Crystals of the WC type and their lattice parameter c, mean nearest-neighbour distance and density

The calculations used RPBE in SIESTA and cover 16 crystals of the WC type. For each, the table gives the lattice parameter c, mean nearest-neighbour distance and density.

```
crystal  c (Å)  mean nearest-neighbour distance (Å)  density (g/cm³)
AgIr     4.924                                2.772            15.21
MoP      3.208                                2.473             7.13
InAg     4.816                                3.063             8.25
AlCu     4.152                                2.628             5.37
TaN      2.912                                2.247            14.61
AlN      2.601                                2.099             3.71
MoC      2.834                                2.205             8.53
SiC      2.586                                2.111             3.56
ZrC      2.954                                2.406             6.19
AgRu     4.898                                2.779            10.59
HfN      2.929                                2.321            12.95
TaP      3.348                                2.552            10.90
NbN      2.900                                2.248             7.98
CoAg     4.662                                2.755             9.04
WP       3.227                                2.481            11.98
WC       2.857                                2.216            15.26
```

A larger lattice parameter c generally goes with a larger mean nearest-neighbour distance, although not in every case. A departure from this pattern appears for AgIr and InAg. The lattice parameter c is larger for AgIr (4.924 Å) than for InAg (4.816 Å), yet the mean nearest-neighbour distance is smaller for AgIr (2.772 Å) than for InAg (3.063 Å). Across the table, the mean nearest-neighbour distance spans from 2.099 Å for AlN up to 3.063 Å for InAg.